# Computed work function, density of states near the Fermi level and surface energy for films that contain barium

This table collects the work function, density of states near the Fermi level and surface energy of 7 films that contain barium. Each value was calculated in GPAW with PBEsol.

```
crystal,crystal structure,film,work function (eV),DOS within 0.2 eV of the Fermi level (states/eV per atom),surface energy (J/m²)
BaCo2Ge2(100),I4/mmm,9.9 Å,3.800,0.8,1.43
BaCoNiAs2(100),I-4m2,4.0 Å,4.329,0.8,0.92
BaZnGaPt(11-20),R3m,6.6 Å,2.864,0.5,0.81
BaMgGe(100),P4/nmm,9.3 Å,2.608,0.3,0.80
Ba3Al2Si2(010),Immm,12.5 Å,3.084,0.7,0.80
BaCaSi4(110),C222_1,13.0 Å,2.762,0.3,0.76
BaPb3(0001),R-3m,5.7 Å,2.740,0.5,0.40
```

Among these crystals, BaCo2Ge2(100) has the highest surface energy, at 1.43 J/m², and BaPb3(0001) the lowest, at 0.40 J/m². A crystal with a larger work function usually also has a higher surface energy, with some exceptions. The trend does not hold for BaCaSi4(110) and BaMgGe(100). Although the work function of BaCaSi4(110) is larger, at 2.762 eV compared with 2.608 eV, its surface energy is lower: 0.76 J/m² against 0.80 J/m².